The table gives mean nearest-neighbour distance and surface energy of 19 films with (100) faces that contain molybdenum. These are calculated values, obtained with MACE-MPA-0 in MACE 0.3.16.

```
crystal         crystal structure    film  mean nearest-neighbour distance (Å)  surface energy (J/m²)
WMo3(100)                    C2/m   4.4 Å                                 2.62                  2.677
Nb2Mo3(100)                  C2/m   6.5 Å                                 2.61                  2.944
MoSiGe(100)                  I4mm  11.5 Å                                 2.58                  2.094
WMoSi4(100)                  C2/m  15.7 Å                                 2.58                  2.222
WMo(100)                     Cmmm  11.0 Å                                 2.70                  3.645
TaWMo(100)                   Fmm2   4.8 Å                                 2.65                  3.513
NbW2Mo3(100)                 C2/m   4.7 Å                                 2.65                  3.785
Mo3B2(100)                 P4/mbm  12.0 Å                                 2.13                  3.117
Ni3Mo(100)                   Pmmn   8.5 Å                                 2.52                  2.359
W4Mo(100)                    C2/m   6.4 Å                                 2.63                  3.561
WMo5(100)                    P2/m  10.9 Å                                 2.64                  3.251
MoO2(100)                P4_2/mnm   4.7 Å                                 1.97                  1.176
WMo3N2(100)                  Imm2   4.2 Å                                 2.08                  2.019
GaMoAs(100)                  I4mm   4.9 Å                                 2.55                  1.242
TiMo5(100)                   P2/m   5.5 Å                                 2.51                  3.188
TiMoN(100)                   Imma   6.2 Å                                 2.02                  2.167
W2MoSi6(100)                 C2/m  15.6 Å                                 2.58                  2.224
WMo3C4(100)                  Imm2   7.2 Å                                 2.12                  3.419
CoNiMoSi6(100)               I4mm   7.3 Å                                 2.30                  1.419
```

The surface energy of NbW2Mo3(100) is the highest in the set (3.785 J/m²). The surface energy of MoO2(100) is the lowest (1.176 J/m²). Crystals with a larger mean nearest-neighbour distance mostly have a higher surface energy as well. The trend fails for MoSiGe(100) and WMo3C4(100). Of the two, MoSiGe(100) has the larger mean nearest-neighbour distance, at 2.58 Å against 2.12 Å. Yet its surface energy of 2.094 J/m² is lower than the 3.419 J/m² of WMo3C4(100).